### A table of Poisson's ratio, transverse speed of sound and shear modulus for crystals that contain nitrogen

This table covers 13 crystals that contain nitrogen. For each, it gives the Poisson's ratio, transverse speed of sound and shear modulus, calculated with PBE in the unnamed plane-wave code.

```
crystal	structure	Poisson's ratio	transverse speed of sound (km/s)	shear modulus (GPa)
NbVN2	Pmm2	0.21	5.6	224.5
AlIn3N4	Pm	0.30	3.2	64.0
VN	WC type	0.19	6.4	260.0
Al3GaIn2N6	P1	0.27	4.2	91.8
Zr3N4	Fd-3m	0.32	3.9	84.9
In2PN	P-4m2	0.31	2.6	35.8
TaNbN2	P-6m2	0.24	4.2	204.8
Zr2HfN3	P2/m	0.25	4.0	148.6
Sr6AlGaN6	P-6	0.25	2.9	35.8
La2Si3N4O3	P-42_1m	0.27	4.1	81.3
Hf3Ti2N5	C2/m	0.24	3.9	158.6
Sc3InN4	I4/mmm	0.22	4.9	128.9
Sc3In2N5	R-3m	0.25	4.3	108.5
```

The 3 crystals that contain aluminium have a mean shear modulus of 63.9 GPa. The others have a mean of 143.6 GPa. In most cases, a higher shear modulus goes with a lower Poisson's ratio. Compare Zr3N4 with Sr6AlGaN6. The shear modulus of Zr3N4 is higher, at 84.9 GPa against 35.8 GPa. But its Poisson's ratio is higher, at 0.32 against 0.25.